**Lattice parameter b and mean nearest-neighbour distance of crystals of space group P2/m that contain nitrogen**

What we had here were 10 crystals of space group P2/m that contain nitrogen, and for each of them we calculated the lattice parameter b and mean nearest-neighbour distance with PBEsol, using SIESTA 5.4.2.

```
crystal     b (Å)  mean nearest-neighbour distance (Å)
HfNbMo2N4  2.9244                                2.194
TiWCN      2.9258                                2.115
VWCN       2.8581                                2.104
Y2ScInN4   3.3546                                2.334
Hf2TiN3    3.1286                                2.188
Zr6HfVN8   3.1917                                2.230
ZrHfCN     3.2458                                2.291
Ti8CN3     3.0383                                2.068
Zr6HfTiN8  3.1902                                2.239
YScAlGaN4  3.1606                                2.093
```

Y2ScInN4 stood out with the largest lattice parameter b of the set, 3.3546 Å, and VWCN with the smallest lattice parameter b, 2.8581 Å. Crystals whose mean nearest-neighbour distance was larger usually had a lattice parameter b that was larger as well, with some exceptions. An exception we marked was HfNbMo2N4. Its mean nearest-neighbour distance of 2.194 Å was larger than the 2.093 Å of YScAlGaN4, but its lattice parameter b of 2.9244 Å came out smaller than the 3.1606 Å of YScAlGaN4. We saw the same thing again with VWCN and Ti8CN3. Of the two, VWCN had the larger mean nearest-neighbour distance (2.104 Å versus 2.068 Å), and still it had the smaller lattice parameter b, 2.8581 Å versus 3.0383 Å. The 3 crystals that contain zirconium had a mean lattice parameter b of 3.2092 Å, compared with 3.0558 Å for the others.